Below are 11 crystals that contain boron with their bulk modulus, volume per atom and estimated Vickers hardness. The values come from MACE-MPA-0+D3(BJ) calculations in MACE 0.3.16.

```
crystal     structure  bulk modulus (GPa)  volume per atom (Å³)  estimated Vickers hardness (GPa)
Al2GaBSb4          Pm               67.79                25.990                              4.08
In2BP3           Imm2               74.86                20.157                              3.89
GaBSbP           P3m1               81.56                19.254                              6.06
Ga2BP3           Imm2               89.95                16.878                              6.74
Al2GaB2As5       Imm2               90.57                18.720                              5.92
Ga3BP4            R3m               95.18                17.925                              6.42
Al3BP2N2        P-4m2              133.85                12.722                             10.83
Ga5BN6             R3              176.44                10.235                             15.45
Al2B3PN4         Imm2              213.76                 8.703                             17.60
AlBN2            P3m1              231.57                 8.115                             20.07
GaB3N4          P-43m              309.10                 7.059                             30.49
```

Of all the entries, Al2GaBSb4 has the largest volume per atom, at 25.990 Å³. The smallest is that of GaB3N4, at 7.059 Å³. Crystals with a larger volume per atom mostly have a lower estimated Vickers hardness. Compare Al2GaBSb4 with In2BP3: the volume per atom is 25.990 Å³ and 20.157 Å³ respectively, so Al2GaBSb4 has the larger volume per atom, yet its estimated Vickers hardness is higher (4.08 GPa against 3.89 GPa). The 5 crystals that contain nitrogen have a mean volume per atom of 9.367 Å³. The others average 19.821 Å³. These results say nothing about whether every crystal listed can actually be made. Some of them exist only on paper.